**Electron affinity, surface energy, band gap and ionisation energy of films with (11-20) faces**

For 9 films with (11-20) faces, we calculate the electron affinity, surface energy, band gap and ionisation energy with PBEsol, running the calculations in GPAW, and collect the results in the table below.

```
crystal         crystal structure    film  electron affinity (eV)  surface energy (J/m²)  band gap (eV)  ionisation energy (eV)
GaCuS2(11-20)                P3m1   7.5 Å                     4.3                    0.3           0.98                   5.286
InBAs2(11-20)                P3m1   7.5 Å                     4.3                    0.1           0.41                   4.714
InAlSb2(11-20)               P3m1   8.9 Å                     3.9                    0.5           1.00                   4.941
AlAs(11-20)              wurtzite  12.1 Å                     3.9                    0.7           1.50                   5.429
AlBAs2(11-20)                 R3m   5.5 Å                     3.9                    0.6           0.40                   4.327
HgCdTe2(11-20)                R3m   4.6 Å                     3.6                    0.2           1.62                   5.191
MgS(11-20)               wurtzite  18.1 Å                     3.2                    0.6           3.35                   6.521
KNaI2(11-20)                 R-3m   4.7 Å                     2.0                    0.2           3.70                   5.662
SrCaO2(11-20)               P-6m2   8.5 Å                     1.3                    1.2           1.08                   2.399
```

Crystals with a larger band gap mostly have a smaller electron affinity. The trend does not hold for GaCuS2(11-20) and AlBAs2(11-20). The band gap of GaCuS2(11-20) (0.98 eV) exceeds that of AlBAs2(11-20) (0.40 eV), while the electron affinity of GaCuS2(11-20) (4.3 eV) is larger than the 3.9 eV of AlBAs2(11-20).